Here are 6 crystals of space group P4mm that contain silver with their basal-plane product of resistivity and mean free path, c-axis Drude plasma energy and density of states near the Fermi level. The values come from PBEsol calculations run in VASP.

| crystal | basal-plane product of resistivity and mean free path (×10⁻¹⁶ Ω m²) | c-axis Drude plasma energy (eV) | DOS within 0.2 eV of the Fermi level (states/eV per atom) |
|---|---|---|---|
| NiCu2Ag | 8.295 | 6.0 | 0.53 |
| Al3NiAgIr | 15.992 | 5.8 | 0.26 |
| Al3AgPtRh | 10.337 | 4.0 | 0.36 |
| CuAgIrRu | 8.205 | 4.0 | 0.61 |
| TaAl3Ag2 | 10.672 | 3.9 | 0.43 |
| TiCoCuAg | 9.635 | 2.9 | 0.89 |

The density of states near the Fermi level runs from 0.26 states/eV per atom for Al3NiAgIr up to 0.89 states/eV per atom for TiCoCuAg. There is a rough inverse trend. A higher density of states near the Fermi level usually comes with a smaller basal-plane product of resistivity and mean free path. This does not hold for TaAl3Ag2 and Al3AgPtRh, though: the density of states near the Fermi level of TaAl3Ag2 is higher (0.43 states/eV per atom compared with 0.36 states/eV per atom), yet its basal-plane product of resistivity and mean free path is larger than that of Al3AgPtRh (10.672 ×10⁻¹⁶ Ω m² compared with 10.337 ×10⁻¹⁶ Ω m²). The 3 crystals that contain copper have a mean density of states near the Fermi level of 0.68 states/eV per atom, the others one of 0.35 states/eV per atom.